The outward shift of the neighbours, maximum shift of a host atom and defect formation energy of 6 point defects in crystals that contain selenium were determined by PET-MAD-S 1.6+D3(BJ) calculations in UPET and are presented below.

| crystal | crystal structure | defect | mean outward shift of neighbours (Å) | max. shift of a host atom (Å) | defect formation energy (eV) |
|---|---|---|---|---|---|
| ZrSnSe4 | P-3m1 | Se vacancy (next to 3 Sn), cell of 23 atoms | 0.05 | 0.6 | 1.667 |
| Bi4Se3 | R-3m | Se vacancy (6-fold site), +0.8% biaxial strain in the (0001) plane, cell of 27 atoms | −0.14 | 0.2 | 1.565 |
| WMo3Se4S4 | P3m1 | Se-on-Mo antisite (next to 6 S), cell of 36 atoms | 0.11 | 0.1 | 5.828 |
| BiSbSe3 | R3m | Bi-on-Sb antisite, −0.5% biaxial strain in the (0001) plane, cell of 35 atoms | 0.05 | 0.1 | −0.440 |
| K2Se | antifluorite | Se vacancy, cell of 23 atoms | 0.07 | 0.1 | 4.826 |
| W2Se3S | P3m1 | S vacancy, cell of 23 atoms | 0.00 | 0.0 | 4.174 |

The defect formation energy generally follows the outward shift of the neighbours, being higher in crystals whose outward shift of the neighbours is larger. A counterexample is given by the Bi-on-Sb antisite in BiSbSe3 and the S vacancy in W2Se3S. With an outward shift of the neighbours of 0.05 Å, the Bi-on-Sb antisite in BiSbSe3 exceeds the S vacancy in W2Se3S (0.00 Å) in this respect, but its defect formation energy, −0.440 eV, is lower than the 4.174 eV found for the S vacancy in W2Se3S. Among the crystals considered, the Se-on-Mo antisite in WMo3Se4S4 has the largest outward shift of the neighbours (0.11 Å), while the Se vacancy in Bi4Se3 has the smallest (−0.14 Å).